Computed basal-plane lattice thermal conductivity at 300 K and mean nearest-neighbour distance for a set of crystals that contain aluminium

Here you find 8 crystals that contain aluminium with their basal-plane lattice thermal conductivity at 300 K and mean nearest-neighbour distance, each calculated with PBEsol in the unnamed plane-wave code.

| crystal | basal-plane lattice thermal conductivity at 300 K (W/(m K)) | mean nearest-neighbour distance (Å) |
|---|---|---|
| AlGaIn2N4 (R3m) | 73 | 1.9718 |
| Al2In3N5 (I-4m2) | 67 | 2.0333 |
| Al2In3N5 (R3m) | 59 | 2.0053 |
| Al2Ga3P5 (R3m) | 51 | 2.3588 |
| AlGaIn2P4 (R3m) | 36 | 2.4051 |
| Al2Ga3Sb5 (R3m) | 29 | 2.6507 |
| AlGa3InAs5 (R3m) | 20 | 2.4657 |
| AlGaIn2As4 (R3m) | 18 | 2.4978 |

You can see a tendency for the basal-plane lattice thermal conductivity at 300 K to be lower where the mean nearest-neighbour distance is larger. Al2In3N5 (I-4m2) does not fit this tendency: its mean nearest-neighbour distance is larger than that of Al2In3N5 (R3m) (2.0333 Å against 2.0053 Å), yet its basal-plane lattice thermal conductivity at 300 K is higher, 67 W/(m K) against 59 W/(m K).

Not every crystal here is known to exist. Calculations of this kind do not show which ones can be made.